Calculated band gap and mean nearest-neighbour distance of single layers

For 9 single layers, the table gives the band gap and mean nearest-neighbour distance. The calculations used revPBE as implemented in VASP 6.6.1.

```
crystal     band gap (eV)  mean nearest-neighbour distance (Å)
NbTe2               0.000                                 2.83
TaTe2               0.000                                 2.82
ZrTiBi2Br2          0.000                                 2.78
ZrTiSb2Br2          0.000                                 2.74
ZrTiAs2Br2          0.000                                 2.61
WSe2                1.489                                 2.56
ZrTiP2Br2           0.000                                 2.53
NiSbS3              0.178                                 2.38
NiAsS3              0.162                                 2.34
```

The mean nearest-neighbour distance tends to fall as the band gap rises. An exception is WSe2. Its band gap is larger than that of NiAsS3 (1.489 eV against 0.162 eV), but its mean nearest-neighbour distance is larger: 2.56 Å against 2.34 Å. The mean nearest-neighbour distance is largest for NbTe2 and smallest for NiAsS3.